Calculated distance to the site's neighbours and change in volume per atom of point defects in crystals that contain tellurium

The values below are calculated, not measured. They give the distance to the site's neighbours and change in volume per atom of 8 point defects in crystals that contain tellurium, from rev-vdW-DF2 runs in VASP.

| crystal | crystal structure | defect | mean distance to neighbours (Å) | change in volume (%) |
|---|---|---|---|---|
| WMo3Te8 | P-6m2 | In-doped, cell of 36 atoms | 2.9660 | 1.95 |
| MoTeS | Cm | 12.5% Bi | 2.9424 | 3.83 |
| NbMoTeSe3 | P3m1 | Sc-doped, cell of 24 atoms | 2.7501 | 1.29 |
| WMoTe2S2 | P3m1 | 12.5% Sb | 2.7369 | 1.80 |
| PbSb2Te4 | R-3m | P-doped, cell of 28 atoms | 2.6891 | -2.49 |
| Hf3Te3Se2S | P3m1 | 8.33% Cl | 2.6437 | -0.63 |
| Mo4Te7S | P3m1 | 4.76% Cl | 2.4888 | -1.12 |
| MoTeSe | P-6m2 | 25% P, −2.4% biaxial strain in the (0001) plane | 2.4086 | -2.03 |

- The change in volume per atom ranges from -2.49 % for P-doped PbSb2Te4 to 3.83 % for MoTeS with 12.5% Bi.
- Crystals with a larger change in volume per atom mostly have a larger distance to the site's neighbours as well. There are exceptions.
- Compare Mo4Te7S with 4.76% Cl and P-doped PbSb2Te4: change in volume per atom -1.12 % and -2.49 %, distance to the site's neighbours 2.4888 Å and 2.6891 Å. Here the crystal with the larger change in volume per atom has the smaller distance to the site's neighbours, against the trend.